In this exercise we work with 9 crystals of space group I-42m that contain phosphorus, whose elastic constant C11, elastic constant C13 and band gap were computed at the PBEsol level in VASP.

| crystal | C11 (GPa) | C13 (GPa) | band gap (eV) |
|---|---|---|---|
| In4SbAs2P | 77.3 | 43.2 | 0.000 |
| B4AsP3 | 327.9 | 79.5 | 1.077 |
| Ga4Sb2AsP | 96.5 | 43.7 | 0.000 |
| Ga4SbAs2P | 107.1 | 48.4 | 0.464 |
| Al4As3P | 112.6 | 57.4 | 1.239 |
| Al4SbAs2P | 104.5 | 53.4 | 1.076 |
| Li3PO4 | 122.0 | 62.6 | 5.925 |
| Ga4AsP3 | 128.1 | 57.2 | 1.288 |
| Al3InP4 | 119.6 | 63.0 | 1.564 |

Next, set band gap against elastic constant C13. On the whole, the crystals with a larger band gap are those with a higher elastic constant C13. Li3PO4 runs against this trend. Its band gap is larger than that of B4AsP3 (5.925 eV against 1.077 eV), yet its elastic constant C13 is lower (62.6 GPa against 79.5 GPa). Averaged over the 4 crystals that contain antimony, the band gap comes to 0.385 eV, compared with 2.219 eV for the rest.